Calculated values of minimum direct gaps for 7 crystals of space group Amm2 are collected in the table. The calculations used LDA in SIESTA 5.4.2. All structures come from an earlier relaxation with r2SCAN, a different method. Mean atomic masses are taken from the formula and are not results of the calculations.

```
crystal    minimum direct gap (eV)  mean atomic mass (u)
KScZr2O6                      3.63                    36
KScHf2O6                      3.60                    54
ZrTiSn2O6                     1.91                    47
KScSn2O6                      1.79                    42
HfSi3C4                       1.61                    39
Al4SbP3                       0.46                    40
MgCd3O4                       0.30                    53
```

No clear link between the minimum direct gap and the mean atomic mass can be seen here. The minimum direct gap is largest for KScZr2O6 (3.63 eV) and smallest for MgCd3O4 (0.30 eV).